# Calculated minimum direct gaps of crystals that contain copper

For 7 crystals that contain copper, the table gives minimum direct gaps. The values come from EV93 calculations run in VASP 6.6.1. Before these calculations, all structures had been relaxed with HSE06. Unlike the other columns, the mean atomic mass needs no calculation beyond the formula.

| crystal | structure | minimum direct gap (eV) | mean atomic mass (u) |
|---|---|---|---|
| Al2CuAgTe4 | P1 | 0.299 | 92.0 |
| CuInS2 | I-42d | 0.526 | 60.6 |
| GaCuSe2 | I-42d | 0.594 | 72.8 |
| VCuO3 | R-3 | 0.864 | 32.5 |
| CaCu2S2 | P-3m1 | 1.527 | 46.3 |
| Mg2InCuS4 | I-42m | 1.616 | 44.4 |
| Cu2SiS3 | Cmc2_1 | 1.710 | 41.9 |

The largest minimum direct gap in the table belongs to Cu2SiS3, at 1.710 eV, and the smallest to Al2CuAgTe4, at 0.299 eV. On the whole, minimum direct gap runs against mean atomic mass: where the mean atomic mass is higher, the minimum direct gap tends to be smaller. Compare Mg2InCuS4 with VCuO3. Mg2InCuS4 has the higher mean atomic mass, 44.4 u against 32.5 u, and still its minimum direct gap of 1.616 eV is larger than the 0.864 eV of VCuO3. The mean minimum direct gap is 1.345 eV among the 4 crystals that contain sulfur and 0.586 eV among the others.